**Crystals that contain oxygen compared by density and volume per atom**

The table lists the density and volume per atom of 13 crystals that contain oxygen, which we calculate with PET-OMat-S in UPET 0.3.1. The mean atomic mass is fixed by the formula and needs no calculation.

| crystal | structure | density (g/cm³) | volume per atom (Å³) | mean atomic mass (u) |
|---|---|---|---|---|
| Y2TiCuO6 | P2_1/m | 5.483 | 11.67 | 39 |
| ZrNb2GeO8 | Pmm2 | 5.881 | 11.24 | 40 |
| Sn2OF5 | C2/m | 4.793 | 15.09 | 44 |
| Sr2TiSnO6 | P4/m | 5.580 | 13.03 | 44 |
| LaMnO3 | Pnma | 6.315 | 12.72 | 48 |
| Y2SO2 | P-3m1 | 4.845 | 16.58 | 48 |
| LaAl2BiO6 | I-42m | 7.477 | 11.06 | 50 |
| Ba3SrNi4O8 | Imm2 | 5.640 | 15.87 | 54 |
| WO3 | P4/ncc | 6.708 | 14.35 | 58 |
| LaZnTlMoO6 | F-43m | 7.631 | 13.07 | 60 |
| Ba2CaIrO6 | Fm-3m | 6.612 | 15.14 | 60 |
| Hf3GeO8 | Amm2 | 9.126 | 11.16 | 61 |
| Cu2PbO2 | C2/c | 7.840 | 15.52 | 73 |

Crystals with a higher density tend to have a higher mean atomic mass as well, although the trend is not strict. The tendency does not hold for ZrNb2GeO8 and Y2SO2. With a density of 5.881 g/cm³, ZrNb2GeO8 exceeds Y2SO2 (4.845 g/cm³) in this respect, but its mean atomic mass of 40 u is lower than that of Y2SO2, which is 48 u. Y2SO2 is less dense than ZrNb2GeO8 despite its heavier atoms. The reason lies in the volume per atom, 16.58 Å³ for Y2SO2 against 11.24 Å³ for ZrNb2GeO8, which more than offsets the extra mass because density equals mean atomic mass over volume per atom. Of all crystals listed, Hf3GeO8 shows the highest density, at 9.126 g/cm³, while Sn2OF5 shows the lowest, at 4.793 g/cm³.